Calculated maximum shift of a host atom and defect formation energy for point defects in crystals that contain tellurium

The table lists maximum shift of a host atom and defect formation energy for 11 point defects in crystals that contain tellurium. All values were calculated with PBE+D3(BJ) in VASP.

| crystal | crystal structure | defect | max. shift of a host atom (Å) | defect formation energy (eV) |
|---|---|---|---|---|
| Sb4Te5S | P1 | Sb interstitial, cell of 31 atoms | 2.67 | 1.480 |
| LaGaTe3 | P3m1 | Te interstitial, cell of 36 atoms | 1.91 | 0.709 |
| Sb2TeSe2 | R-3m | Sb interstitial, cell of 36 atoms | 0.73 | 2.440 |
| PbBi4Te7 | P-3m1 | Pb interstitial, cell of 37 atoms | 0.49 | 1.710 |
| InSbTe2Se | R3m | Sb vacancy (site 1 of 2), cell of 29 atoms | 0.41 | 1.991 |
| Pt2Te3 | R-3m | Te-on-Pt antisite (next to 3 Pt and 3 Te), cell of 30 atoms | 0.30 | 1.834 |
| Sb2Te3 | R-3m | Cu interstitial, cell of 36 atoms | 0.16 | 1.037 |
| BiSbTe3 | R3m | Bi vacancy, cell of 34 atoms | 0.15 | 2.196 |
| W4TeSe7 | Pm | Se vacancy (site 4 of 7), cell of 23 atoms | 0.12 | 3.323 |
| TiWTe2S2 | P-6m2 | W vacancy, cell of 23 atoms | 0.09 | 5.746 |
| VMoTe2S2 | P3m1 | H interstitial, cell of 25 atoms | 0.07 | -0.170 |

The largest maximum shift of a host atom belongs to the Sb interstitial in Sb4Te5S. The smallest belongs to the H interstitial in VMoTe2S2. Knowing the maximum shift of a host atom of a crystal here says little about its defect formation energy. We consider neutral defects only. Each energy assumes that atoms are exchanged with the pure elements.